**The mean nearest-neighbour distance, density, degree of spin polarisation near the Fermi level and lattice parameter c of crystals of space group I4_1/amd**

Listed below are 6 crystals of space group I4_1/amd together with their mean nearest-neighbour distance, density, degree of spin polarisation near the Fermi level and lattice parameter c, as calculated in GPAW at the PBE level.

| crystal | mean nearest-neighbour distance (Å) | density (g/cm³) | degree of spin polarisation (%) | c (Å) |
|---|---|---|---|---|
| CoCu | 2.5184 | 8.86 | 66.2 | 7.00 |
| MnZnO2 | 2.1747 | 5.88 | 66.5 | 8.88 |
| MnNiO2 | 2.1119 | 6.01 | 0.3 | 8.48 |
| MnCoO2 | 2.0954 | 6.06 | 41.5 | 8.45 |
| MnFeO2 | 2.1658 | 5.66 | 45.5 | 8.93 |
| MnCrO2 | 2.0678 | 4.85 | 28.6 | 11.19 |

The degree of spin polarisation near the Fermi level ranges from 0.3 % for MnNiO2 up to 66.5 % for MnZnO2. As a general trend, a crystal with a larger mean nearest-neighbour distance tends to have a higher degree of spin polarisation near the Fermi level too. Compare CoCu with MnZnO2. The mean nearest-neighbour distance is 2.5184 Å for CoCu and 2.1747 Å for MnZnO2, so CoCu has the larger mean nearest-neighbour distance, but its degree of spin polarisation near the Fermi level is lower: 66.2 % against 66.5 %. The mean nearest-neighbour distance hardly separates MnNiO2 (2.1119 Å) from MnCoO2 (2.0954 Å). The degree of spin polarisation near the Fermi level, by contrast, does: 0.3 % against 41.5 %.